Density of states near the Fermi level, net spin moment per atom and mean nearest-neighbour distance of films with (10-10) faces, calculated values

I computed the density of states near the Fermi level, net spin moment per atom and mean nearest-neighbour distance for 6 films with (10-10) faces with PBEsol, using the unnamed plane-wave code, and collect the results in the following table.

| crystal | crystal structure | film | DOS within 0.2 eV of the Fermi level (states/eV per atom) | net moment per atom (μB) | mean nearest-neighbour distance (Å) |
|---|---|---|---|---|---|
| CsKRhF6(10-10) | – | 10 Å, Cs at the surface | 0.82 | 0.11 | 2.123 |
| Cr2CuAg3O4(10-10) | – | 10 Å, Cu at the surface | 0.35 | 0.54 | 2.013 |
| NiPd(10-10) | R-3m | 4.6 Å | 1.67 | 0.58 | 2.427 |
| Ti2Cr2Sb3As(10-10) | – | 14 Å, As at the surface | 0.60 | 0.61 | 2.644 |
| Co3IrRu2(10-10) | P-3m1 | 4.5 Å | 1.43 | 0.85 | 2.426 |
| Mn5Ni2Pd3Ge5(10-10) | – | 10 Å, Ni at the surface | 0.53 | 1.20 | 2.462 |

The net spin moment per atom is largest for Mn5Ni2Pd3Ge5(10-10), with 1.20 μB, and smallest for CsKRhF6(10-10), with 0.11 μB. Crystals with a larger mean nearest-neighbour distance mostly have a larger net spin moment per atom as well. The tendency does not hold for CsKRhF6(10-10) and Cr2CuAg3O4(10-10): although the mean nearest-neighbour distance of CsKRhF6(10-10) (2.123 Å) is larger than that of Cr2CuAg3O4(10-10) (2.013 Å), the net spin moment per atom of CsKRhF6(10-10) (0.11 μB) is smaller than that of Cr2CuAg3O4(10-10) (0.54 μB).